Calculated maximum atomic spin moments of crystals of space group Immm that contain oxygen

The table below lists the maximum atomic spin moments of 6 crystals of space group Immm that contain oxygen, as calculated with r2SCAN in VASP. Prior to these calculations, each crystal structure was relaxed with PBEsol. The mean atomic mass is included for reference. It is fixed by the formula and does not come from the calculations.

\begin{tabular}{lrr}
\hline
crystal & max. spin moment of an atom (μB) & mean atomic mass (u) \\
\hline
BaY2MnO5 & 4.269 & 50 \\
Nb2MoSnO8 & 2.229 & 44 \\
W2MoSnO8 & 1.909 & 59 \\
Ti2MoSnO8 & 1.529 & 37 \\
V2MoSnO8 & 1.344 & 37 \\
Ti3VO8 & 0.940 & 27 \\
\hline
\end{tabular}

At one end of the range lies BaY2MnO5, whose maximum atomic spin moment of 4.269 μB is the largest in the table. At the other end lies Ti3VO8, with 0.940 μB. A tendency can be seen in the table: where the maximum atomic spin moment is larger, the mean atomic mass is usually higher too. If BaY2MnO5 is compared with W2MoSnO8, the tendency is seen to be reversed. The maximum atomic spin moment of BaY2MnO5 (4.269 μB) is larger than that of W2MoSnO8 (1.909 μB), whereas its mean atomic mass (50 u) is lower than that of W2MoSnO8 (59 u).

The calculations do not decide whether all the crystals can be made, and some of them have not been made at all.